Calculated volume per atom, net spin moment per atom and formation energy are given for 6 crystals of space group I4/mmm that contain platinum, using HSE06 as implemented in the unnamed plane-wave code. No calculation enters the mean atomic mass, which is fixed by the formula.

\begin{tabular}{lrrrr}
\hline
crystal & volume per atom (Å³) & net moment per atom (μB) & formation energy (eV/atom) & mean atomic mass (u) \\
\hline
Fe2PdPt5 & 14.68 & 1.31 & -0.455 & 149 \\
Co2NiPt5 & 14.24 & 0.89 & -0.428 & 144 \\
Fe2NiPt5 & 14.33 & 1.38 & -0.490 & 143 \\
Al2NiPt5 & 14.23 & 0.22 & -0.855 & 136 \\
MnCo5Pt2 & 13.30 & 1.86 & -0.458 & 92 \\
Al2Ni5Pt & 11.88 & 0.30 & -0.581 & 68 \\
\hline
\end{tabular}

In general, formation energy and mean atomic mass rise together in this set. Compared with Fe2PdPt5, Co2NiPt5 has a higher formation energy (-0.428 eV/atom versus -0.455 eV/atom) and yet a lower mean atomic mass (144 u versus 149 u).